Crystals of space group P-3m1: density, minimum optical phonon frequency and elastic constant C12

The table lists the density, minimum optical phonon frequency and elastic constant C12 of 11 crystals of space group P-3m1, calculated with MACE-MPA-0 in MACE 0.3.16. The mean atomic mass is fixed by the formula and does not depend on the calculations.

| crystal | mean atomic mass (u) | density (g/cm³) | min. optical phonon at Γ (cm⁻¹) | C12 (GPa) |
|---|---|---|---|---|
| NiPtS2 | 79.47 | 8.8 | 11.22 | 144.13 |
| Zr3HfCr2N6 | 53.35 | 7.8 | 51.57 | 84.71 |
| Ti3Ta3Al2C4 | 65.70 | 8.4 | 60.43 | 116.45 |
| ZrHf3Nb2N6 | 74.71 | 10.7 | 62.72 | 189.85 |
| W2TeO9 | 53.27 | 6.2 | 72.56 | 82.76 |
| SrAl2SnO6 | 35.63 | 4.8 | 89.49 | 115.03 |
| CrMo3C2N2 | 48.99 | 8.4 | 93.58 | 248.84 |
| TaNb2C3 | 67.13 | 9.8 | 100.37 | 209.08 |
| ZrWN2 | 75.77 | 11.2 | 104.83 | 190.87 |
| ZrMoN2 | 53.80 | 7.8 | 106.27 | 178.94 |
| ZrCrN2 | 42.81 | 6.6 | 114.81 | 61.22 |

The elastic constant C12 of CrMo3C2N2 is the highest in the table, at 248.84 GPa, and that of ZrCrN2 the lowest, at 61.22 GPa. On the whole, the density rises with the elastic constant C12. For CrMo3C2N2 and ZrHf3Nb2N6 the order is different: CrMo3C2N2 has the higher elastic constant C12 (248.84 GPa versus 189.85 GPa), while its density (8.4 g/cm³) is lower than that of ZrHf3Nb2N6 (10.7 g/cm³). A further exception is SrAl2SnO6 against ZrCrN2. SrAl2SnO6 has the higher elastic constant C12 (115.03 GPa against 61.22 GPa), yet its density, at 4.8 g/cm³, is lower than the 6.6 g/cm³ of ZrCrN2. Ti3Ta3Al2C4 and SrAl2SnO6 have nearly the same elastic constant C12 (116.45 GPa and 115.03 GPa) but clearly different density: 8.4 g/cm³ against 4.8 g/cm³.